For 19 crystals of space group P2/m that contain nitrogen, we calculated the lattice parameter b and lattice parameter a with SevenNet-0 as implemented in SevenNet.

```
crystal      b (Å)   a (Å)
Y4N3F3      3.7043  6.4234
SrCu2N2     3.3355  4.1347
ZrHfCN      3.2770  5.6755
Zr2HfN3     3.2426  5.6288
ZrHf2NbN4   3.1911  5.5229
ZrHfNb2N4   3.1863  5.5074
ScGa2InN4   3.1654  5.4398
HfNb2VN4    3.1257  5.2049
YScAl2N4    3.1218  5.4480
Sc3AlN4     3.1136  5.4267
HfTiNb2N4   3.1095  5.3140
HfTiTaNbN4  3.1085  5.2651
ScAlGaInN4  3.1076  5.3855
Nb2Mo2CN3   3.0724  5.1696
Sc2AlGaN4   3.0685  5.3891
ZrW2MoN4    2.8868  5.0744
MnMo3N4     2.8706  4.9617
FeMo3N4     2.8671  4.9766
CrMo3N4     2.8372  4.9453
```

There is a tendency for the lattice parameter b to be larger where the lattice parameter a is larger. The tendency does not hold for Sc2AlGaN4 and SrCu2N2. Although Sc2AlGaN4 has a larger lattice parameter a, 5.3891 Å compared with 4.1347 Å, its lattice parameter b of 3.0685 Å is smaller than the 3.3355 Å of SrCu2N2. A mean lattice parameter a of 5.0255 Å is found for the 5 crystals that contain molybdenum, while the other crystals average 5.4118 Å. The largest lattice parameter a in the table belongs to Y4N3F3, at 6.4234 Å, and the smallest lattice parameter a to SrCu2N2, at 4.1347 Å.